For 10 crystals of space group P-6m2, the density and volume per atom were calculated with MACE-MPA-0. The calculations were done in MACE 0.3.16. The table shows the results. The mean atomic mass is not a calculated result. It follows directly from the chemical formula.

| crystal | mean atomic mass (u) | density (g/cm³) | volume per atom (Å³) |
|---|---|---|---|
| Al3Cu | 36.12 | 4.0 | 15.016 |
| HfGeO4 | 52.52 | 3.4 | 25.652 |
| Co2PBr | 57.19 | 6.3 | 15.165 |
| ZrTiInN | 66.98 | 7.0 | 15.980 |
| ScNb | 68.93 | 5.4 | 21.215 |
| LaFeNi4 | 71.59 | 8.1 | 14.692 |
| Cr2SbAs | 75.17 | 6.7 | 18.536 |
| ZrWN2 | 75.77 | 11.4 | 11.058 |
| HfTa2NbN4 | 86.17 | 13.1 | 10.957 |
| Cu3Pt | 96.43 | 12.1 | 13.191 |

HfGeO4 has a volume per atom of 25.652 Å³. This is the largest volume per atom in the table. HfTa2NbN4 has the smallest volume per atom, at 10.957 Å³. The volume per atom and the density seem to move in opposite directions. There may be exceptions to this. The trend does not hold for Cr2SbAs and Al3Cu. Cr2SbAs has a volume per atom of 18.536 Å³, while Al3Cu has 15.016 Å³. However, Cr2SbAs has a density of 6.7 g/cm³, which is higher than the 4.0 g/cm³ of Al3Cu. A larger volume per atom would make Cr2SbAs less dense. Its atoms, however, are heavier on average than those of Al3Cu. The values are 75.17 u and 36.12 u. Because density is mean atomic mass divided by volume per atom, Cr2SbAs ends up denser. The 3 crystals that contain nitrogen have a mean volume per atom of 12.665 Å³. The other crystals have a mean volume per atom of 17.638 Å³.